Crystals with the Heusler structure compared by density and volume per atom

For 19 crystals with the Heusler structure, the density and volume per atom given here were calculated with SevenNet-0, using SevenNet. The mean atomic mass is included for reference. It is derived from the composition, not calculated.

| crystal | density (g/cm³) | volume per atom (Å³) | mean atomic mass (u) |
|---|---|---|---|
| LiLu2Pt | 11.215 | 20.4 | 137.99 |
| Li2CdSn | 5.300 | 19.2 | 61.25 |
| LiPd2Bi | 10.050 | 17.7 | 107.19 |
| TiTaRu2 | 11.639 | 15.4 | 107.74 |
| MnGaPd2 | 9.384 | 14.9 | 84.38 |
| CoW2Mo | 14.602 | 14.9 | 130.64 |
| BeAgPt2 | 14.217 | 14.8 | 126.76 |
| LiGa2Pt | 9.601 | 14.8 | 85.37 |
| FePt2Ir | 18.105 | 14.6 | 159.56 |
| TiFe2Sn | 8.394 | 13.8 | 69.57 |
| VCo2Sn | 8.734 | 13.7 | 71.88 |
| Ni2CuSn | 9.376 | 13.3 | 74.91 |
| NbAlFe2 | 7.397 | 13.0 | 57.89 |
| VCo2Ge | 8.309 | 12.1 | 60.36 |
| MnGaCo2 | 8.590 | 11.7 | 60.63 |
| AlFeCo2 | 7.181 | 11.6 | 50.17 |
| MnFe2Ge | 8.567 | 11.6 | 59.81 |
| VCo2Si | 7.165 | 11.4 | 49.22 |
| MnFe2Si | 7.421 | 10.9 | 48.68 |

At the upper end of the volume per atom values stands LiLu2Pt, with 20.4 Å³. At the lower end stands MnFe2Si, with 10.9 Å³. For most pairs of crystals in the table, the one with the larger volume per atom also has the higher mean atomic mass. One departure from this pattern concerns Li2CdSn and FePt2Ir. The volume per atom of Li2CdSn is larger (19.2 Å³ against 14.6 Å³), while its mean atomic mass is lower (61.25 u against 159.56 u). The volume per atom increases monotonically through the series VCo2Si 11.4 Å³, VCo2Ge 12.1 Å³, VCo2Sn 13.7 Å³, in which one element descends its group. For the subset of 4 crystals that contain lithium, the average volume per atom amounts to 18.0 Å³, whereas the other crystals give an average of 13.2 Å³.